# Computed mean nearest-neighbour distance and formation energy for crystals that contain chlorine

The table below lists the mean nearest-neighbour distance and formation energy of 12 crystals that contain chlorine, calculated at the SevenNet-0+D3(BJ) level with SevenNet. Unlike the other columns, the mean atomic mass was obtained from the formula rather than from the calculations.

```
crystal      structure  mean atomic mass (u)  mean nearest-neighbour distance (Å)  formation energy (eV/atom)
CuAuICl           Pmm2                   106                               2.5659                      -0.183
Bi4S4I3Cl           Pm                   115                               2.7995                      -0.698
SbI3Cl8            P-1                    66                               2.4455                      -0.700
Bi2S2ICl        Pmn2_1                   107                               2.7716                      -0.736
InClO             Fddd                    55                               2.3115                      -1.298
PrBiTe2Cl2        P4mm                   113                               2.9122                      -1.355
Bi2BrClO2       P2_1/m                    94                               2.5852                      -1.404
Cs2InAgCl6       Fm-3m                    70                               2.8009                      -1.575
MgZnCl4           C2/m                    39                               2.4677                      -1.647
ZrCl4             P2/c                    47                               2.4097                      -1.952
Cs2TiBr2Cl4       Imm2                    68                               2.6868                      -1.957
Na3Cl2F         I4/mmm                    26                               2.4891                      -2.189
```

A larger mean nearest-neighbour distance is mostly found in crystals whose mean atomic mass is also higher. This trend does not hold for every pair, however. Of InClO and Na3Cl2F, InClO has the higher mean atomic mass (55 u against 26 u), yet its mean nearest-neighbour distance (2.3115 Å) is smaller than that of Na3Cl2F (2.4891 Å).